The table lists the mean nearest-neighbour distance and basal-plane product of resistivity and mean free path of 11 crystals that contain rhodium, calculated with r2SCAN in the unnamed code.

| crystal | mean nearest-neighbour distance (Å) | basal-plane product of resistivity and mean free path (×10⁻¹⁶ Ω m²) |
|---|---|---|
| PtRhIr2 (I4/mmm) | 2.724 | 3.99 |
| PtRhIr2 (P4mm) | 2.690 | 4.34 |
| NbRh (NiAs type) | 2.625 | 9.04 |
| RhRu (P-3m1) | 2.621 | 4.41 |
| CuRh (P3m1) | 2.571 | 6.67 |
| TaAl3Rh2 (P4mm) | 2.566 | 33.93 |
| BaRh2P2 (I4/mmm) | 2.553 | 12.29 |
| LaRhSi3 (I4mm) | 2.538 | 16.58 |
| SrRh2P2 (I4/mmm) | 2.529 | 12.61 |
| Al3CoRh (P3m1) | 2.457 | 8.16 |
| PdRhO2 (R-3m) | 2.005 | 17.32 |

Crystals with a larger mean nearest-neighbour distance mostly have a smaller basal-plane product of resistivity and mean free path. TaAl3Rh2 and Al3CoRh go against this tendency. The mean nearest-neighbour distance of TaAl3Rh2 is larger (2.566 Å against 2.457 Å), yet its basal-plane product of resistivity and mean free path is larger: 33.93 ×10⁻¹⁶ Ω m² against 8.16 ×10⁻¹⁶ Ω m². The same holds for NbRh and CuRh: although the mean nearest-neighbour distance of NbRh is larger, at 2.625 Å against 2.571 Å for CuRh, the basal-plane product of resistivity and mean free path of NbRh is larger, at 9.04 ×10⁻¹⁶ Ω m² against 6.67 ×10⁻¹⁶ Ω m². The largest mean nearest-neighbour distance in the table belongs to PtRhIr2 (I4/mmm), at 2.724 Å, and the smallest to PdRhO2, at 2.005 Å. TaAl3Rh2 and BaRh2P2 show that a similar mean nearest-neighbour distance need not mean a similar basal-plane product of resistivity and mean free path. The mean nearest-neighbour distances are 2.566 Å and 2.553 Å, the basal-plane products of resistivity and mean free path 33.93 ×10⁻¹⁶ Ω m² and 12.29 ×10⁻¹⁶ Ω m².